# Comparison of density, volume per atom and formation energy across crystals that contain germanium

Listed below are 8 crystals that contain germanium with their density, volume per atom and formation energy. All values were computed with PBE using VASP 6.6.1.

```
crystal,structure,density (g/cm³),volume per atom (Å³),formation energy (eV/atom)
FeCuGe2O6,R3,5.78,10.36,-1.2692
ZrGe3O8,C222,5.12,11.82,-1.9666
Ge2Sn2Pb3C3,P3m1,7.64,22.60,0.8681
PdGeO2,Imma,6.37,13.75,-0.7922
ZrTaSi2Ge2,P2,7.97,16.45,-0.4099
GePb4C3,P-43m,8.64,22.51,1.2747
Pd2Ir2Si3Ge,Pm,10.27,15.25,-0.5750
Ni2Ru2Si3Ge,Pm,7.44,13.30,-0.5002
```

Crystals with a larger volume per atom tend to have a higher formation energy as well. An exception is ZrGe3O8. With a larger volume per atom than FeCuGe2O6 (11.82 Å³ and 10.36 Å³), it has the lower formation energy (-1.9666 eV/atom and -1.2692 eV/atom).

Dividing the table by whether the crystals contain oxygen gives 3 crystals with a mean volume per atom of 11.98 Å³ and a remainder with a mean of 18.02 Å³. The volume per atom ranges from 10.36 Å³ for FeCuGe2O6 to 22.60 Å³ for Ge2Sn2Pb3C3.